## Calculated lattice parameter b and band gap of crystals of space group Pmm2

Listed are 7 crystals of space group Pmm2 with their lattice parameter b and band gap, all computed at the HSE06 level in the unnamed code.

```
crystal       b (Å)  band gap (eV)
ZrSnPb2O6    5.8051            3.9
BaSrTi2O6    5.6085            3.7
Zr4TiSn3O16  6.7809            3.6
Zr4Ti3SnO16  6.7186            3.5
BaTi2PbO6    5.6631            3.3
BaCaTi2O6    5.5729            3.8
BaPbNCl      5.6456            0.0
```

The largest lattice parameter b belongs to Zr4TiSn3O16 (6.7809 Å), the smallest lattice parameter b to BaCaTi2O6 (5.5729 Å). Across these crystals, lattice parameter b and band gap vary without a clear connection. Of the crystals, 3 contain zirconium. Their mean lattice parameter b is 6.4349 Å, against 5.6225 Å for the rest.

Some of these crystals exist only on paper, and calculations of this kind do not show whether all of them can be made.